Calculations with PBE0@PBE in GPAW were carried out for 13 crystals of space group C2/m that contain oxygen, and the resulting minimum direct gaps are tabulated below. The calculations were performed on structures previously relaxed with PBEsol. The mean atomic mass is not a result of the calculations but follows directly from the chemical formula.

```
crystal     mean atomic mass (u)  minimum direct gap (eV)
LiBiO3                        53                     3.17
ZnSnO3                        46                     3.34
Sr2CaTeO6                     44                     6.12
K2MgHfO4                      43                     6.42
Ga4SnO8                       40                     4.67
Ga2In2SiO8                    40                     4.30
AlInO3                        38                     5.19
Ga4GeO8                       37                     4.84
Ga4SiO8                       33                     5.24
Y2Si2O7                       31                     7.48
Al4GeO8                       24                     6.62
Mg5ZnO6                       24                     6.48
Li3Al2GaO6                    20                     7.95
```

A tendency can be seen in the table: where the mean atomic mass is higher, the minimum direct gap is usually smaller. An exception to this is found in K2MgHfO4 and Ga4GeO8. The mean atomic mass of K2MgHfO4 is higher (43 u against 37 u), yet its minimum direct gap is larger, at 6.42 eV compared with 4.84 eV. Of the crystals listed, Li3Al2GaO6 has the largest minimum direct gap (7.95 eV), while LiBiO3 has the smallest minimum direct gap (3.17 eV).